For 12 crystals that contain tungsten, the table gives the maximum zone-centre phonon frequency without LO shift and volume per atom as we calculate them with PET-OMat-S, using UPET 0.3.1.

```
crystal     structure  max. phonon at Γ, no LO shift (cm⁻¹)  volume per atom (Å³)
TiVWN3           Imm2                                591.91                 9.643
HfWO4          P4/mmm                                649.91                10.837
HfV2WN2          P4mm                                624.85                11.885
TiWSiC3          P3m1                                757.57                12.264
NbW2C3          P-6m2                                722.87                12.568
TiWO5          Pmn2_1                                942.18                13.575
W3MoSi8          C2/m                                429.66                13.652
NbW2Si6          C222                                417.27                13.984
TaWSi2Ge2          C2                                385.56                15.105
Al10NiW          P312                                391.92                15.299
TaAl6W          P-6m2                                366.74                15.848
Zr3Ru2WSi3       Amm2                                395.17                16.296
```

The maximum zone-centre phonon frequency without LO shift is highest for TiWO5, at 942.18 cm⁻¹, and lowest for TaAl6W, at 366.74 cm⁻¹. As a tendency, the table pairs a larger volume per atom with a lower maximum zone-centre phonon frequency without LO shift.

TiWO5 and TiVWN3 go against this tendency. The volume per atom of TiWO5 is larger (13.575 Å³ against 9.643 Å³), yet its maximum zone-centre phonon frequency without LO shift is higher (942.18 cm⁻¹ against 591.91 cm⁻¹). The mean maximum zone-centre phonon frequency without LO shift comes to 763.89 cm⁻¹ for the 3 crystals that contain titanium and to 487.11 cm⁻¹ for the others.